Covered here: 6 point defects in crystals that contain nitrogen, each with its distance to the site's neighbours and change in volume per atom as calculated by PBEsol in VASP.

| crystal | crystal structure | defect | mean distance to neighbours (Å) | change in volume (%) |
|---|---|---|---|---|
| Y2Sc5N7 | R-3m | 14.3% O | 2.35 | -0.66 |
| HfN | rock salt | 25% Sn | 2.29 | 5.93 |
| ZnGeN2 | P3m1 | 11.1% Bi | 2.27 | 4.41 |
| Ga2InN3 | P6_3mc | O-doped, cell of 36 atoms | 2.11 | 0.49 |
| Al2InN3 | P3m1 | C-doped, cell of 36 atoms | 2.06 | 0.48 |
| Ge3N4 | I-43d | 12.5% O | 1.93 | 3.43 |

In this set, knowing the distance to the site's neighbours of a crystal says little about its change in volume per atom.